**Results for films that contain titanium: work function and density of states near the Fermi level**

The table below lists the work function and density of states near the Fermi level of 11 films that contain titanium, all calculated with PBEsol in Quantum ESPRESSO.

| crystal | crystal structure | film | work function (eV) | DOS within 0.2 eV of the Fermi level (states/eV per atom) |
|---|---|---|---|---|
| Ti3Ir3Se2O10(100) | – | 10 Å, Se at the surface | 5.82 | 0.6 |
| TiTaSiC(11-20) | – | 7 Å, C at the surface | 4.76 | 0.6 |
| TiAlCo2(110) | P4/mmm | 4.1 Å | 4.60 | 0.9 |
| Ti3Ni2Si10(001) | – | 11 Å, Ni at the surface | 4.43 | 0.4 |
| TiRh2W(110) | P4/mmm | 7.9 Å | 4.34 | 1.0 |
| TiAl2Co(11-20) | R3m | 8.5 Å | 3.59 | 0.8 |
| TiNb(100) | Cmmm | 9.7 Å | 3.54 | 1.4 |
| Ti2Mo3(100) | C2/m | 12.7 Å | 3.51 | 1.2 |
| TiH2(110) | fluorite | 6.2 Å | 3.21 | 0.6 |
| Ti2NbN3(001) | I4/mmm | 6.4 Å | 3.11 | 0.3 |
| HfTi4N5(001) | Immm | 7.6 Å | 3.10 | 0.5 |

At the top end of the work function values sits Ti3Ir3Se2O10(100) with 5.82 eV. At the bottom end is HfTi4N5(001) with 3.10 eV. The density of states near the Fermi level and the work function vary largely independently of each other across the table.